Net spin moments per atom in crystals that contain zinc

For 6 crystals that contain zinc, the net spin moments per atom given below were calculated with WC, using FLEUR MaX-R8.1. The structures used here had been relaxed previously with a separate method, LDA. Unlike the other columns, the mean atomic mass is obtained directly from the formula and not from the calculations.

\begin{tabular}{lrr}
\hline
crystal & mean atomic mass (u) & net moment per atom (μB) \\
\hline
MnZn6O8 (Fm-3m) & 38 & 0.200 \\
TmZn (CsCl type) & 117 & 0.643 \\
ZnCo2Ag (C2/m) & 73 & 0.704 \\
Zn2Co4AgAu (P2/m) & 84 & 0.711 \\
ZnCo2Au (C2/m) & 95 & 0.722 \\
Mn6ZnAgN2 (P4/mmm) & 53 & 0.974 \\
\hline
\end{tabular}

The net spin moment per atom ranges from 0.200 μB for MnZn6O8 to 0.974 μB for Mn6ZnAgN2. For these crystals, the mean atomic mass and the net spin moment per atom appear unrelated.